Below are minimum direct gap and effective electron mass of 7 crystals that contain oxygen, all computed with r2SCAN+SOC using the unnamed plane-wave code. All crystal structures had been relaxed with r2SCAN before these calculations.

| crystal | minimum direct gap (eV) | electron mass (mₑ) |
|---|---|---|
| La2Ti2O7 (Cmc2_1) | 3.403 | 1.561 |
| Sr6Li2SbAsO12 (R-3) | 4.115 | 0.452 |
| Sr3Ti2O7 (I4/mmm) | 2.608 | 0.638 |
| Sr3Sn2O7 (I4/mmm) | 3.437 | 0.343 |
| Sr3Hf2O7 (I4/mmm) | 4.344 | 0.524 |
| Al2O3 (Pna2_1) | 5.994 | 0.389 |
| Ga2O3 (Pna2_1) | 3.157 | 0.258 |

The effective electron mass spans from 0.258 mₑ for Ga2O3 to 1.561 mₑ for La2Ti2O7. Here the effective electron mass and the minimum direct gap are not clearly related.